Here are calculated elastic constant C13, elastic constant C44, elastic constant C12 and maximum zone-centre phonon frequency without LO shift for 10 crystals that contain indium. The calculations were done with PET-OMAD-S in UPET 0.3.1.

| crystal | structure | C13 (GPa) | C44 (GPa) | C12 (GPa) | max. phonon at Γ, no LO shift (cm⁻¹) |
|---|---|---|---|---|---|
| GaInS2 | P4/mmm | 50 | 20.69 | 52.7 | 239.1 |
| ScZnInC2 | P-4m2 | 37 | 25.06 | 88.8 | 523.2 |
| In2O3 | R-3c | 111 | 61.07 | 142.2 | 584.4 |
| AgInTe2 | R3m | 26 | 8.46 | 38.5 | 185.9 |
| Cs2InTlCl6 | P4/mmm | 12 | 4.89 | 11.9 | 253.9 |
| Ga3In2As4N | R3m | 38 | 22.90 | 101.7 | 569.7 |
| In2HgTe4 | I-4 | 19 | 19.09 | 14.9 | 172.9 |
| Ga2In2Sb3P | R3m | 30 | 19.16 | 30.7 | 328.0 |
| GaIn4As3N8 | P3m1 | 75 | 30.56 | 144.4 | 616.8 |
| AlIn3As4 | P-4m2 | 44 | 34.81 | 24.7 | 337.3 |

Maximum zone-centre phonon frequency without LO shift ranges from 172.9 cm⁻¹ for In2HgTe4 up to 616.8 cm⁻¹ for GaIn4As3N8. As a rule, the higher the maximum zone-centre phonon frequency without LO shift, the higher the elastic constant C44, although the trend is not strict.

One exception is Cs2InTlCl6: its maximum zone-centre phonon frequency without LO shift is higher than that of In2HgTe4 (253.9 cm⁻¹ against 172.9 cm⁻¹), yet its elastic constant C44 is lower (4.89 GPa against 19.09 GPa). Ga3In2As4N and AlIn3As4 likewise do not fit. Of the two, Ga3In2As4N has the higher maximum zone-centre phonon frequency without LO shift, 569.7 cm⁻¹ as opposed to 337.3 cm⁻¹, yet I get an elastic constant C44 of 22.90 GPa for Ga3In2As4N, which is lower than the 34.81 GPa of AlIn3As4. For the crystals that contain arsenic, 3 in all, the maximum zone-centre phonon frequency without LO shift averages 507.9 cm⁻¹. For the remaining ones it averages 326.8 cm⁻¹.